Volume per atom and band gap in a set of crystals that contain aluminium

This table reports calculated volume per atom and band gap for 18 crystals that contain aluminium. The calculations were made with PBE+D3 in CP2K 2026.2.

| crystal | structure | volume per atom (Å³) | band gap (eV) |
|---|---|---|---|
| AlIn5Sb4As2 | Pm | 32.5 | 0.00 |
| Al2GaSb3 | P3m1 | 29.7 | 0.48 |
| Al3GaSb2As2 | R3m | 26.5 | 0.00 |
| LiAlTe2 | Amm2 | 26.2 | 0.00 |
| AlAuBr4 | R-3m | 25.9 | 0.00 |
| AlTlAsP | P3m1 | 25.4 | 0.00 |
| AlIn2AsP2 | I-4m2 | 25.0 | 0.79 |
| Al2SbP | R3m | 24.8 | 0.37 |
| GaAlSb2 | P4/mmm | 23.9 | 0.00 |
| Al2GaAs3 | P3m1 | 23.3 | 1.03 |
| GaAl3As4 | I-42m | 23.3 | 1.44 |
| BaAl4 | I4/mmm | 23.2 | 0.00 |
| Al2AgSn2Sb | P-6m2 | 22.7 | 0.00 |
| ZnAl2S4 | I-4 | 20.5 | 3.24 |
| LaAlO3 | cubic perovskite | 10.9 | 3.31 |
| AlGaCu2O4 | P2/m | 10.7 | 1.19 |
| Al3InN4 | Pm-3m | 9.8 | 1.83 |
| AlHO2 | Cmc2_1 | 8.0 | 5.44 |

Averaged over the 3 crystals that contain oxygen, the band gap is 3.31 eV. For the rest of the table, the mean is 0.61 eV. Where one crystal has a larger band gap than another, its volume per atom is in most cases smaller. The tendency does not hold for AlIn2AsP2 and Al2AgSn2Sb. The band gap is 0.79 eV for AlIn2AsP2 and 0.00 eV for Al2AgSn2Sb, so it is larger for AlIn2AsP2, whereas the volume per atom of AlIn2AsP2 (25.0 Å³) is larger than that of Al2AgSn2Sb (22.7 Å³). Al2GaSb3 and GaAlSb2 also depart from the tendency. Although the band gap of Al2GaSb3 is larger, at 0.48 eV compared with 0.00 eV for GaAlSb2, its volume per atom (29.7 Å³) is larger than that of GaAlSb2 (23.9 Å³).

Measured band gaps are usually larger than those calculated with PBE+D3.